Computed minimum direct gaps in crystals of space group R32 that contain oxygen

For 13 crystals of space group R32 that contain oxygen, the minimum direct gaps were calculated with r2SCAN, using VASP. The values are collected below. Before these calculations, the structures had been relaxed with PBE. The column for mean atomic mass is taken from the formula alone.

| crystal | minimum direct gap (eV) | mean atomic mass (u) |
|---|---|---|
| SrAl2SnO6 | 1.075 | 36 |
| LaSc2SbO6 | 1.352 | 45 |
| LuSc2BiO6 | 2.069 | 57 |
| RbLiNb2O6 | 2.075 | 37 |
| YAl2BiO6 | 3.072 | 45 |
| ZrAl2PbO6 | 3.184 | 45 |
| BaZrAl2O6 | 3.558 | 38 |
| SrZrAl2O6 | 3.943 | 33 |
| LaIn3B4O12 | 4.140 | 36 |
| CaZrAl2O6 | 4.169 | 28 |
| LaScAl2O6 | 4.258 | 33 |
| MgZrAl2O6 | 4.272 | 27 |
| MgHfAl2O6 | 4.364 | 35 |

On the whole, the minimum direct gap falls as the mean atomic mass rises: where the mean atomic mass is higher, the minimum direct gap tends to be smaller. One case against the tendency: ZrAl2PbO6 has a mean atomic mass of 45 u and SrAl2SnO6 one of 36 u, but the minimum direct gap of ZrAl2PbO6 (3.184 eV) is larger than that of SrAl2SnO6 (1.075 eV). The same holds for MgHfAl2O6 against CaZrAl2O6. With 35 u, the mean atomic mass of MgHfAl2O6 is higher than that of CaZrAl2O6 (28 u), and still the minimum direct gap of MgHfAl2O6, 4.364 eV, is larger than that of CaZrAl2O6, 4.169 eV.